**Calculated elastic constant C11, mean nearest-neighbour distance and density of states near the Fermi level of crystals with the rock-salt structure**

The table below gives the elastic constant C11, mean nearest-neighbour distance and density of states near the Fermi level of 9 crystals with the rock-salt structure. All values were calculated with PBE in VASP 6.6.1.

```
crystal  C11 (GPa)  mean nearest-neighbour distance (Å)  DOS within 0.2 eV of the Fermi level (states/eV per atom)
ScTe        154.97                                2.948                                                        0.8
InSb        102.34                                3.074                                                        0.7
MoC         660.27                                2.185                                                        0.6
InS          65.06                                2.846                                                        0.5
HgS          78.76                                2.789                                                        0.5
SnC         242.25                                2.400                                                        0.4
HfP         366.49                                2.616                                                        0.4
AlAs        161.39                                2.652                                                        0.4
LaSb        126.72                                3.273                                                        0.1
```

The highest elastic constant C11 in the table belongs to MoC, at 660.27 GPa. The lowest belongs to InS, at 65.06 GPa. Crystals with a larger mean nearest-neighbour distance mostly have a lower elastic constant C11. One exception is LaSb. Its mean nearest-neighbour distance is larger than that of InS (3.273 Å against 2.846 Å), and still its elastic constant C11, at 126.72 GPa, is higher than that of InS, at 65.06 GPa. Another such case is ScTe compared with HgS. The mean nearest-neighbour distance of ScTe, 2.948 Å, is larger than the 2.789 Å found for HgS, yet the elastic constant C11 of ScTe (154.97 GPa) is higher than that of HgS (78.76 GPa).